Substitution energy and distance to the site's neighbours of lead-doped crystals, computed values

All substitution energy and distance to the site's neighbours values for the 10 lead-doped crystals below were calculated in Quantum ESPRESSO 7.5 at the PBE level.

| crystal | crystal structure | defect | substitution energy (eV) | mean distance to neighbours (Å) |
|---|---|---|---|---|
| In | I-43m | Pb-doped, cell of 29 atoms | -0.029 | 3.659 |
| TiAs | P6_3/mmc | Pb-doped, cell of 32 atoms | 2.133 | 2.829 |
| ZrHfCN | P4/mmm | Pb-doped, cell of 32 atoms | 6.941 | 2.484 |
| GaInP2 | P3m1 | Pb-doped, cell of 36 atoms | 1.461 | 2.668 |
| HfWN2 | P-6m2 | Pb-doped, cell of 36 atoms | 4.165 | 2.526 |
| Sc3TiN4 | Pm-3m | Pb-doped, cell of 32 atoms | 6.276 | 2.490 |
| InAgS2 | I-42d | Pb-doped, cell of 32 atoms | 0.604 | 2.846 |
| InAgSe2 | I-42d | Pb-doped, cell of 32 atoms | 0.921 | 2.816 |
| GaInCu2O4 | P-3m1 | Pb-doped, cell of 32 atoms | 2.431 | 2.335 |
| GaIn2P3 | P3m1 | Pb-doped, cell of 24 atoms | 1.440 | 2.688 |

The substitution energy and the distance to the site's neighbours tend to move in opposite directions: where the substitution energy is higher, the distance to the site's neighbours is mostly smaller. The tendency does not hold for every pair. Pb-doped TiAs has the higher substitution energy (2.133 eV against 1.440 eV for Pb-doped GaIn2P3), yet its distance to the site's neighbours of 2.829 Å is larger than that of Pb-doped GaIn2P3, at 2.688 Å. A mean distance to the site's neighbours of 2.500 Å is found for the 3 crystals that contain nitrogen, against 2.834 Å for all other entries.

Each defect is taken as neutral, and its energy is referred to the pure elements as the source and sink of atoms.